## Point defects in crystals that contain oxygen: outward shift of the neighbours, defect formation energy and maximum shift of a host atom

The following 16 point defects in crystals that contain oxygen are listed with their outward shift of the neighbours, defect formation energy and maximum shift of a host atom, as calculated with MACE-MPA-0+D3(BJ) in the program MACE.

```
crystal    crystal structure                                                                  defect  mean outward shift of neighbours (Å)  defect formation energy (eV)  max. shift of a host atom (Å)
Zr3HfO8                P-4m2                                            Hf vacancy, cell of 47 atoms                                  0.43                         16.07                          0.431
Hf3TiO8                 C222                              Hf vacancy (site 2 of 2), cell of 35 atoms                                  0.13                         15.93                          0.210
HfGeO4                  Cmmm                                            Hf vacancy, cell of 23 atoms                                  0.08                         15.60                          0.185
TiO2                P4_2/mnm   Ti vacancy, −1.2% biaxial strain in the (001) plane, cell of 23 atoms                                  0.26                         13.31                          0.962
LiNbGeO5                Pnma                                     Li-on-Nb antisite, cell of 32 atoms                                  0.02                         10.93                          0.200
Zn2GeSnO6                 R3                                            Ge vacancy, cell of 39 atoms                                  0.15                          9.77                          0.339
Mg4ZrTiO8               C2/m                              Mg vacancy (4-fold site), cell of 27 atoms                                  0.08                          8.30                          0.130
MgZnO2                  R-3m  Mg vacancy, −1.6% biaxial strain in the (0001) plane, cell of 27 atoms                                  0.16                          6.54                          0.166
SiO2                   I-42d                                             O vacancy, cell of 23 atoms                                 −0.32                          5.68                          0.710
Si3CO8                    C2                               O vacancy (site 1 of 4), cell of 23 atoms                                 −0.25                          5.59                          0.552
Mg2NbAlO6                 R3                               O vacancy (site 2 of 2), cell of 39 atoms                                  0.14                          5.57                          0.181
Ba2ZrTiO6               P4mm                              O vacancy (next to 1 Ti), cell of 29 atoms                                  0.43                          5.23                          0.426
Zn3CdO4                 P3m1                               O vacancy (site 3 of 4), cell of 31 atoms                                 −0.19                          4.45                          0.395
LaCeO3                  P3m1                                            La vacancy, cell of 29 atoms                                  0.31                          3.79                          0.633
YScNb2O8                  P2                        Y-on-Nb antisite (6-fold site), cell of 24 atoms                                  0.26                          2.23                          0.811
ScNbGe2O8                I-4                       Nb-on-Ge antisite (site 2 of 2), cell of 24 atoms                                  0.11                         −2.80                          0.161
```

No consistent pattern links the outward shift of the neighbours to the maximum shift of a host atom in these data. Taking the 3 crystals that contain magnesium as a group, their mean maximum shift of a host atom is 0.159 Å. The remaining crystals average 0.463 Å. Of the crystals in the table, the Ti vacancy in TiO2 has the largest maximum shift of a host atom at 0.962 Å, and the Mg vacancy in Mg4ZrTiO8 has the smallest, at 0.130 Å. Defect energies here are for neutral defects, with atoms exchanged with the pure elements.